Formation energy, static permittivity and electronic permittivity for a set of crystals of three elements

For 7 crystals of three elements, the formation energy, static permittivity and electronic permittivity were computed with PBEsol, using VASP 6.6.1. The results are given in the table. Unlike the other columns, the mean atomic mass follows from the chemical formula and needs no calculation.

| crystal | structure | formation energy (eV/atom) | static relative permittivity | mean atomic mass (u) | electronic relative permittivity |
|---|---|---|---|---|---|
| SiSn3O8 | Immm | -1.95 | 14.7 | 42.68 | 4.36 |
| MgTiO3 | C2/m | -3.02 | 25.3 | 24.03 | 4.55 |
| Cs2PtI4 | P4/mmm | -1.12 | 5.6 | 138.36 | 3.42 |
| YGaN2 | P3m1 | -0.94 | 13.2 | 46.66 | 7.00 |
| Cs3RbO4 | C2 | -1.12 | 7.3 | 68.52 | 3.17 |
| Si3GeC4 | P-43m | -0.11 | 10.6 | 25.62 | 7.38 |
| AlGaO3 | Pm | -2.46 | 16.1 | 28.94 | 3.79 |

Looking at the formation energy column, the largest value is -0.11 eV/atom for Si3GeC4 and the smallest is -3.02 eV/atom for MgTiO3. The formation energy and the static permittivity tend to move in opposite directions here: a higher formation energy usually comes with a lower static permittivity. The trend does not hold for Si3GeC4 and Cs2PtI4. The formation energy is -0.11 eV/atom for Si3GeC4 and -1.12 eV/atom for Cs2PtI4, while the static permittivity is 10.6 and 5.6 respectively, so the static permittivity of Si3GeC4 is higher. If we separate out the 4 crystals that contain oxygen, their mean formation energy comes to -2.14 eV/atom, against -0.72 eV/atom for the rest.